Calculated with SCAN in GPAW, the minimum direct gaps of 17 crystals that contain zirconium are collected in the table below. Structures used here come from an earlier relaxation with PBEsol. The column for mean atomic mass is derived from the formula alone.

| crystal | structure | mean atomic mass (u) | minimum direct gap (eV) |
|---|---|---|---|
| ZrNiSn | half-Heusler | 89.5 | 1.2 |
| CaZr2PbO6 | Amm2 | 52.6 | 3.7 |
| ZrGeO4 | Cmmm | 38.0 | 1.9 |
| ZrPtGe | half-Heusler | 119.6 | 2.1 |
| ZrSi2GeO8 | I-4 | 29.0 | 2.9 |
| KBaZrNbO6 | F-43m | 45.7 | 2.9 |
| SrCaZr2O6 | Amm2 | 40.6 | 4.5 |
| Li8ZrO6 | R-3 | 16.2 | 5.8 |
| ZrTiGe2O6 | P4mm | 38.0 | 3.0 |
| ZrHf2TiO8 | I-42m | 52.0 | 4.1 |
| ZrAl2PbO6 | P4/mmm | 44.8 | 3.1 |
| ZrHfSi2Ge4O16 | C2/m | 36.3 | 2.3 |
| BaSrZr2O6 | R3m | 50.3 | 3.9 |
| ZrHfGe2O8 | I-4m2 | 45.2 | 5.0 |
| MgZrAl2O6 | P4/mmm | 26.5 | 3.1 |
| ZrHfTi2O8 | I-4m2 | 41.1 | 4.1 |
| CaZrAl2O6 | P4/mmm | 28.1 | 2.9 |

Across the table, knowing the minimum direct gap of a crystal says little about its mean atomic mass. The largest minimum direct gap in the table belongs to Li8ZrO6 (5.8 eV), the smallest to ZrNiSn (1.2 eV).